**Outward shift of the neighbours and density of states near the Fermi level of selected tantalum vacancies**

For 11 tantalum vacancies, the outward shift of the neighbours and density of states near the Fermi level given below were computed with the unnamed code at the PBEsol level.

| crystal | crystal structure | defect | mean outward shift of neighbours (Å) | DOS within 0.4 eV of the Fermi level (states/eV per atom) |
|---|---|---|---|---|
| Ta3Nb | Fm-3m | Ta vacancy (next to 4 Nb and 4 Ta), cell of 31 atoms | −0.2 | 1.181 |
| TaNbAsP | Imm2 | Ta vacancy, cell of 35 atoms | 0.0 | 0.405 |
| TiTaRu2 | P4/mmm | Ta vacancy, cell of 31 atoms | 0.0 | 0.461 |
| Zr2TaGe2 | P4/mbm | Ta vacancy, cell of 39 atoms | 0.0 | 0.524 |
| TiTaC | Imma | Ta vacancy, cell of 23 atoms | 0.0 | 0.575 |
| HfTa2NbC4 | C2/m | Ta vacancy, cell of 31 atoms | 0.1 | 0.253 |
| Ta4NbN5 | P-6m2 | Ta vacancy (site 1 of 2), cell of 39 atoms | 0.1 | 0.205 |
| Ta3Nb3C2N4 | Cm | Ta vacancy (next to 1 C and 5 N), cell of 35 atoms | 0.1 | 0.331 |
| ZrTaC2 | R-3m | Ta vacancy, cell of 27 atoms | 0.1 | 0.262 |
| Ta2WMoC4 | Amm2 | Ta vacancy (site 1 of 2), cell of 23 atoms | 0.1 | 0.426 |
| BaSrTa2O6 | P4/mmm | Ta vacancy, cell of 29 atoms | 0.1 | 0.108 |

Of all entries, the Ta vacancy in Ta3Nb shows the highest density of states near the Fermi level, 1.181 states/eV per atom, whereas the density of states near the Fermi level of the Ta vacancy in BaSrTa2O6, 0.108 states/eV per atom, is the lowest. In general, the outward shift of the neighbours is smaller where the density of states near the Fermi level is higher, although the relation is not strict. This tendency is not without exceptions. Although the Ta vacancy in Ta2WMoC4 has the higher density of states near the Fermi level (0.426 states/eV per atom against 0.405 states/eV per atom for the Ta vacancy in TaNbAsP), its outward shift of the neighbours of 0.1 Å is larger than that of the Ta vacancy in TaNbAsP, 0.0 Å.